## Results for crystals of space group R-3m that contain fluorine: minimum direct gaps

This table lists the minimum direct gaps of 6 crystals of space group R-3m that contain fluorine, as calculated with PBEsol in Quantum ESPRESSO 7.5. The mean atomic mass is not a calculated result but follows from the formula.

```
crystal   minimum direct gap (eV)  mean atomic mass (u)
Na3Ag2F5                     1.70                 37.97
InOF                         1.86                 49.94
NaIF2                        2.73                 46.97
NaBrF2                       3.04                 35.22
NaClF2                       3.38                 24.11
Na2ClF                       4.17                 25.11
```

Crystals with a larger minimum direct gap mostly have a lower mean atomic mass. One exception is InOF: its minimum direct gap is larger than that of Na3Ag2F5 (1.86 eV against 1.70 eV), yet its mean atomic mass is higher (49.94 u against 37.97 u). The series NaClF2 3.38 eV, NaBrF2 3.04 eV, NaIF2 2.73 eV changes one element down a group, and each step lowers the minimum direct gap.